Using PET-OMat-S in UPET, we calculated the formation energy, volume per atom and lattice parameter c of 9 crystals of the NiAs type that contain arsenic, and the results are listed below. Unlike the other columns, the mean atomic mass comes straight from the formula rather than from the calculations.

| crystal | formation energy (eV/atom) | volume per atom (Å³) | mean atomic mass (u) | c (Å) |
|---|---|---|---|---|
| CoAs | -0.256 | 13.891 | 66.93 | 5.0304 |
| ZrAs | -1.110 | 20.973 | 83.07 | 6.7877 |
| RhAs | -0.394 | 16.566 | 88.92 | 5.5172 |
| FeAs | -0.141 | 14.208 | 65.38 | 4.9448 |
| CrAs | -0.162 | 16.473 | 63.46 | 5.6771 |
| BAs | 1.028 | 12.672 | 42.87 | 5.4665 |
| InAs | 0.000 | 24.117 | 94.87 | 6.9836 |
| TaAs | -0.414 | 17.535 | 127.94 | 7.0937 |
| GaAs | 0.001 | 19.684 | 72.32 | 6.5975 |

Crystals with a larger lattice parameter c tend to have a larger volume per atom as well, though there are exceptions. Counterexample: BAs, lattice parameter c 5.4665 Å, volume per atom 12.672 Å³, against FeAs, lattice parameter c 4.9448 Å, volume per atom 14.208 Å³. The lattice parameter c is larger for BAs, the volume per atom smaller. A further exception is TaAs compared with ZrAs. Its lattice parameter c is larger, 7.0937 Å against 6.7877 Å, but its volume per atom of 17.535 Å³ is smaller than the 20.973 Å³ of ZrAs. The table spans volume per atom values from 12.672 Å³ for BAs up to 24.117 Å³ for InAs.